We calculated the mean nearest-neighbour distance and effective hole mass of 20 crystals that contain indium with r2SCAN, using VASP 6.6.1. The table shows the results.

```
crystal        structure  mean nearest-neighbour distance (Å)  hole mass (mₑ)
Al3In5N8            P3m1                                2.000           0.446
LiIn3Sb2Te2        P-4m2                                2.800           0.165
ScAl2InN4         P4/mmm                                2.150           0.488
In2AsP             F-43m                                2.585           0.094
Ga4InAg3S8          P4/m                                2.418           0.873
Al2In3BN6           P3m1                                1.888           0.463
InAsO3               R3m                                1.863           2.191
MgAl3InCdS8          R3m                                2.450           1.272
In4GeP2Te          I-42m                                2.627           0.074
Ga3InS6               P1                                2.275           0.938
In4SbP3            P-43m                                2.609           0.091
Sc3Al2InN6          Pmm2                                2.131           0.466
Al8In2SbAs4P5         Cm                                2.423           0.366
ScAlGa2In4O12         P1                                1.939           2.157
In4As3P            P-43m                                2.601           0.059
ScAl2In2N5         I-4m2                                2.010           0.892
AlIn2Sb2P          I-4m2                                2.639           0.122
GaIn2N3           I4/mmm                                2.175           0.875
Al5InAs5P             Cm                                2.450           0.264
InCu2BSe4            I-4                                2.241           0.316
```

Crystals with a larger effective hole mass mostly have a smaller mean nearest-neighbour distance. The tendency does not hold for MgAl3InCdS8 and Al3In5N8. Although the effective hole mass of MgAl3InCdS8 is larger (1.272 mₑ against 0.446 mₑ), its mean nearest-neighbour distance is larger (2.450 Å against 2.000 Å). Ga3InS6 and Al2In3BN6 form another exception: Ga3InS6 has the larger effective hole mass (0.938 mₑ against 0.463 mₑ), but its mean nearest-neighbour distance of 2.275 Å is larger than the 1.888 Å of Al2In3BN6.

Not all of these crystals are known to be makeable, since some exist only on paper, and calculations of this kind do not settle the question.